We compute the mean nearest-neighbour distance, surface energy, band gap and ionisation energy of 12 films that contain antimony with PBEsol, using VASP 6.6.1, and collect the results in the table.

| crystal | crystal structure | film | mean nearest-neighbour distance (Å) | surface energy (J/m²) | band gap (eV) | ionisation energy (eV) |
|---|---|---|---|---|---|---|
| SrCd2SbP(11-20) | P3m1 | 6.8 Å | 2.74 | 0.604 | 0.445 | 4.10 |
| In2SbAs(010) | Cm | 13.4 Å | 2.68 | 0.481 | 0.524 | 4.69 |
| NaSb(001) | P2_1/c | 16.4 Å | 3.03 | 0.233 | 0.678 | 3.43 |
| Al2SbAs(11-20) | R3m | 8.4 Å | 2.50 | 0.632 | 0.799 | 5.09 |
| NaMgSb(100) | P4/nmm | 11.5 Å | 2.92 | 0.545 | 0.811 | 4.18 |
| Al3Sb2P(100) | Imm2 | 8.4 Å | 2.45 | 0.666 | 0.851 | 5.17 |
| BiSbSe3(100) | Pnma | 5.8 Å | 2.69 | 0.124 | 0.858 | 5.34 |
| Al2Ga2SbAsP2(010) | Cm | 8.0 Å | 2.39 | 0.695 | 0.949 | 5.19 |
| Al2GaInSb4(010) | Cm | 4.4 Å | 2.64 | 0.470 | 1.173 | 4.98 |
| GaSb(10-10) | wurtzite | 3.7 Å | 2.62 | 0.431 | 1.175 | 4.95 |
| AlIn2Sb2P(11-20) | P3m1 | 4.4 Å | 2.56 | 0.347 | 1.457 | 5.20 |
| Al4GaSb2P3(11-20) | R3m | 4.1 Å | 2.39 | 0.552 | 1.663 | 5.51 |

Crystals with a higher ionisation energy mostly have a larger band gap as well. Al3Sb2P(100) and GaSb(10-10) run against this tendency: Al3Sb2P(100) has the higher ionisation energy of the two (5.17 eV against 4.95 eV), yet its band gap, 0.851 eV, is smaller than that of GaSb(10-10), 1.175 eV.